We calculate the minimum direct gap and mean nearest-neighbour distance of 13 crystals of four elements with PBE+U, using SIESTA, and collect the results in the table below.

\begin{tabular}{lrr}
\hline
crystal & minimum direct gap (eV) & mean nearest-neighbour distance (Å) \\
\hline
Li2H2SO (Pm) & 3.46 & 1.444 \\
Cs2CaV4O12 (P4/mmm) & 2.62 & 1.908 \\
Cs2SrV4O12 (P4/mmm) & 2.74 & 1.918 \\
Cs2BaV4O12 (P4/mmm) & 2.86 & 1.931 \\
ZrHf2TiO8 (P-42m) & 3.54 & 2.025 \\
TiSnPb2O6 (Amm2) & 1.66 & 2.065 \\
ZrTi2Pb3O9 (Cmm2) & 2.83 & 2.075 \\
ZrTiPb2O6 (Amm2) & 2.33 & 2.094 \\
BaTi2PbO6 (Pmm2) & 2.33 & 2.113 \\
SrCaTi2O6 (P4/mmm) & 2.52 & 2.122 \\
Zr2SnPb3O9 (Amm2) & 2.77 & 2.145 \\
Sr2HfTiO6 (P4/mmm) & 2.47 & 2.162 \\
SrCaZr2O6 (Imm2) & 3.66 & 2.170 \\
\hline
\end{tabular}

The mean nearest-neighbour distance goes up and down with no clear dependence on the minimum direct gap. Split the table into the 5 crystals that contain lead and the rest. The mean minimum direct gap is 2.38 eV in the first group and 2.98 eV in the second.